For 15 crystals that contain barium we calculated the volume per atom and minimum direct gap with r2SCAN in GPAW, and the table collects the results. Keep in mind that the mean atomic mass comes from the formula, not from the calculations.

| crystal | volume per atom (Å³) | mean atomic mass (u) | minimum direct gap (eV) |
|---|---|---|---|
| BaMoO4 (I4_1/a) | 16.82 | 49.5 | 4.5 |
| BaZrO3 (cubic perovskite) | 14.85 | 55.3 | 4.0 |
| BaZrAl2O6 (R32) | 10.95 | 37.9 | 3.5 |
| Ba2TiSnO6 (P4mm) | 13.61 | 53.7 | 3.5 |
| BaH2 (P6_3/mmc) | 17.14 | 46.4 | 3.2 |
| BaCeO3 (cubic perovskite) | 17.66 | 65.1 | 2.7 |
| BaC2 (I4/mmm) | 23.28 | 53.8 | 2.6 |
| Ba2MgMoO6 (Fm-3m) | 13.34 | 49.1 | 2.5 |
| Ba2CaMoO6 (Fm-3m) | 14.84 | 50.7 | 2.5 |
| BaSrPt2O6 (P-6m2) | 14.78 | 71.1 | 2.3 |
| Ba2SO (Pmma) | 26.51 | 80.7 | 1.7 |
| Ba2PCl (R-3m) | 35.74 | 85.3 | 1.4 |
| Ba2ZnN2 (I4/mmm) | 22.70 | 73.6 | 0.8 |
| BaCu2S2 (I4/mmm) | 19.34 | 65.7 | 0.7 |
| BaSr2Sn3O6 (C2) | 17.72 | 63.7 | 0.4 |

The mean atomic mass and the volume per atom mostly go up together here. Where the mean atomic mass is higher, the volume per atom is usually larger too. Not every pair fits. For BaSrPt2O6 the mean atomic mass is 71.1 u and for BaC2 it is 53.8 u, so BaSrPt2O6 is ahead there. Its volume per atom, however, is smaller: 14.78 Å³ for BaSrPt2O6, 23.28 Å³ for BaC2. A quick split helps here: the 10 crystals that contain oxygen come to 16.11 Å³ in mean volume per atom, the others to 23.64 Å³. The volume per atom is largest for Ba2PCl (35.74 Å³) and smallest for BaZrAl2O6 (10.95 Å³). Keep in mind that a calculation of this kind cannot show whether each of these crystals can actually be made. Some of them exist only on paper.